# Crystals of space group Cmm2 and their calculated transverse speed of sound and formation energy

Listed here are 13 crystals of space group Cmm2 together with their transverse speed of sound and formation energy, which were computed with PBE using VASP.

| crystal | transverse speed of sound (km/s) | formation energy (eV/atom) |
|---|---|---|
| Hf2SiSnO8 | 3.82 | -2.74 |
| Sc2Al3In3N8 | 3.54 | -0.82 |
| NbW2Mo3 | 3.02 | -0.04 |
| Ga2In2SbP3 | 2.64 | -0.21 |
| TiTaW2 | 2.17 | 0.01 |
| Zn3CdTe2Se2 | 1.99 | -0.54 |
| MgZn2CdTe2Se2 | 1.93 | -0.66 |
| Mg2ZnCdTe2Se2 | 1.89 | -0.79 |
| Mg3CdTe2Se2 | 1.88 | -0.92 |
| ZnCd3Te2Se2 | 1.71 | -0.53 |
| CdHg3Te2Se2 | 1.36 | -0.26 |
| Na3LiBr2Cl2 | 1.31 | -1.69 |
| BaZrAg2Te4 | 1.25 | -0.74 |

Among the entries, Hf2SiSnO8 has the highest transverse speed of sound at 3.82 km/s, while BaZrAg2Te4 has the lowest, at 1.25 km/s. No evident connection between the formation energy and the transverse speed of sound emerges from these data. The 7 crystals that contain tellurium have a mean transverse speed of sound of 1.72 km/s, while the remaining ones average 2.75 km/s.